**Calculated elastic constant C33, elastic constant C44 and transverse speed of sound for crystals of space group R3**

What follows is a table of elastic constant C33, elastic constant C44 and transverse speed of sound for 9 crystals of space group R3, computed with PBEsol in the unnamed plane-wave code.

```
crystal        C33 (GPa)  C44 (GPa)  transverse speed of sound (km/s)
Sr2CaGa3Si3H3         67      43.16                             3.341
Si13C                217      61.76                             5.275
ScIn3O6              221      65.45                             3.206
MgHf2ZnO6            226      49.53                             2.797
HfTiZn2O6            274      74.76                             3.336
Mg2SiGeO6            314      91.53                             5.016
Ir4SiGe3             337      70.94                             2.091
TaWMoAs3             398     176.87                             3.109
TaWMoP3              487     199.51                             3.649
```

The elastic constant C33 is highest for TaWMoP3 (487 GPa) and lowest for Sr2CaGa3Si3H3 (67 GPa). There is a tendency for a higher elastic constant C44 to go with a higher elastic constant C33. It is a tendency, not a strict rule. Compare Si13C with MgHf2ZnO6: the elastic constant C44 is 61.76 GPa for Si13C and 49.53 GPa for MgHf2ZnO6, so Si13C has the higher elastic constant C44. Even so, its elastic constant C33 of 217 GPa is lower than the 226 GPa of MgHf2ZnO6.